# Table of substitution energy, maximum gap near the Fermi level and change in volume per atom for point defects in crystals that contain silicon

This page collects substitution energy, maximum gap near the Fermi level and change in volume per atom for 10 point defects in crystals that contain silicon. All values come from r2SCAN calculations in VASP 6.6.1.

```
crystal    crystal structure                      defect  substitution energy (eV)  max. gap near the Fermi level (eV)  change in volume (%)
Mg2SiSnO6                 R3  Al-doped, cell of 40 atoms                       1.7                                4.32                 1.251
Si3Ge3N8                Imm2   O-doped, cell of 28 atoms                      -0.3                                2.70                 1.181
CdSiP2                 I-42d   N-doped, cell of 32 atoms                       0.0                                1.38                -3.325
ZrSiC2                  P3m1  Ga-doped, cell of 32 atoms                       1.8                                1.18                 1.448
SiC                   P6_3mc  Se-doped, cell of 32 atoms                       6.7                                0.95                 2.914
Si13Ge3                   Cm   P-doped, cell of 32 atoms                       0.3                                0.52                -0.557
Si3Ge5                  Pmm2  As-doped, cell of 32 atoms                       0.7                                0.45                 0.187
Si7Ge                 P2_1/m  Sb-doped, cell of 32 atoms                       1.1                                0.45                 1.549
SiGe5                   C2/m  Al-doped, cell of 24 atoms                       0.4                                0.32                 0.443
Si3Sn                    R3m  Ga-doped, cell of 28 atoms                      -0.2                                0.21                -1.927
```

For change in volume per atom, the values run between -3.325 % for N-doped CdSiP2 and 2.914 % for Se-doped SiC. Most crystals that have a higher substitution energy also show a larger change in volume per atom. Compare P-doped Si13Ge3 with O-doped Si3Ge3N8: P-doped Si13Ge3 has the higher substitution energy, 0.3 eV against -0.3 eV, while its change in volume per atom of -0.557 % is smaller than the 1.181 % of O-doped Si3Ge3N8. We treat the defects as neutral and compute their energies for atom exchange with the pure elements.